The density and volume per atom below were calculated for 12 crystals of space group Amm2 that contain nitrogen with PBEsol, using GPAW. The mean atomic mass is not a calculated result but follows from the formula. Calculations of this kind do not show whether all of these crystals can be made, and some exist only on paper.

```
crystal     density (g/cm³)  mean atomic mass (u)  volume per atom (Å³)
Ti4Ta4CN7            10.614                 64.08                  10.0
TaW2N3               15.956                 98.44                  10.2
Hf3Ti2NbN6           10.450                 67.35                  10.7
YScAlN3               4.785                 33.81                  11.7
Ti4V4CN7              5.819                 31.58                   9.0
Hf3TiN2              11.751                101.89                  14.4
YSc4InN6              4.641                 38.97                  13.9
Sc2ZrHf5N2           10.109                110.16                  18.1
SnPN3                 4.626                 38.34                  13.8
VWN2                 11.752                 65.70                   9.3
Ta3CN2               14.047                 97.15                  11.5
PtPN3                 5.873                 53.61                  15.2
```

TaW2N3 tops the table in density with 15.956 g/cm³, while SnPN3 is at the bottom with 4.626 g/cm³. On the whole, the mean atomic mass is higher where the density is higher.

Not all crystals follow this. VWN2 has a higher density than Sc2ZrHf5N2 (11.752 g/cm³ against 10.109 g/cm³) but a lower mean atomic mass (65.70 u against 110.16 u). Although the atoms of Sc2ZrHf5N2 are heavier, its volume per atom of 18.1 Å³ against 9.3 Å³ for VWN2 more than makes up for it, so Sc2ZrHf5N2 is the less dense of the two. Likewise, Ti4V4CN7 has a higher density than YSc4InN6 (5.819 g/cm³ against 4.641 g/cm³), yet its mean atomic mass is lower, at 31.58 u against 38.97 u. The lower density of YSc4InN6 comes from its larger volume per atom: 13.9 Å³, against 9.0 Å³ for Ti4V4CN7. This outweighs its heavier atoms.